## Calculated maximum shift of a host atom and outward shift of the neighbours for selenium vacancies in crystals that contain selenium

The table below lists 10 selenium vacancies in crystals that contain selenium with their maximum shift of a host atom and outward shift of the neighbours. All of these values come from PET-OMat-S calculations run in UPET.

<table>
<tr><th>crystal</th><th>crystal structure</th><th>defect</th><th>max. shift of a host atom (Å)</th><th>mean outward shift of neighbours (Å)</th></tr>
<tr><td>ZnCd5Se6</td><td>R3</td><td>Se vacancy (site 1 of 4), cell of 23 atoms</td><td>0.73</td><td>-0.25</td></tr>
<tr><td>NaGaSe2</td><td>I4/mcm</td><td>Se vacancy, cell of 31 atoms</td><td>0.30</td><td>-0.23</td></tr>
<tr><td>Ga2Se3</td><td>Cc</td><td>Se vacancy (site 1 of 3), cell of 29 atoms</td><td>0.74</td><td>-0.15</td></tr>
<tr><td>Zn3TeSeS</td><td>P3m1</td><td>Se vacancy, cell of 23 atoms</td><td>0.93</td><td>-0.15</td></tr>
<tr><td>PdSbSe</td><td>P2_13</td><td>Se vacancy, cell of 23 atoms</td><td>0.49</td><td>-0.10</td></tr>
<tr><td>Zn4Te2SeS</td><td>Amm2</td><td>Se vacancy, cell of 31 atoms</td><td>0.82</td><td>-0.04</td></tr>
<tr><td>Pb2TeSe</td><td>R-3m</td><td>Se vacancy, cell of 31 atoms</td><td>0.19</td><td>-0.03</td></tr>
<tr><td>SrLi4Se2I2</td><td>P4/mmm</td><td>Se vacancy, cell of 35 atoms</td><td>0.12</td><td>0.04</td></tr>
<tr><td>ZrHf2Se3S3</td><td>–</td><td>Se vacancy (next to 1 Hf and 2 Zr), sheet, cell of 26 atoms</td><td>0.34</td><td>0.33</td></tr>
<tr><td>Sc2MnSe4</td><td>spinel</td><td>Se vacancy, cell of 27 atoms</td><td>1.94</td><td>0.75</td></tr>
</table>

The outward shift of the neighbours spans from -0.25 Å for the Se vacancy in ZnCd5Se6 up to 0.75 Å for the Se vacancy in Sc2MnSe4. Knowing the outward shift of the neighbours of a crystal here doesn't let you guess its maximum shift of a host atom. There is no clear pattern between them.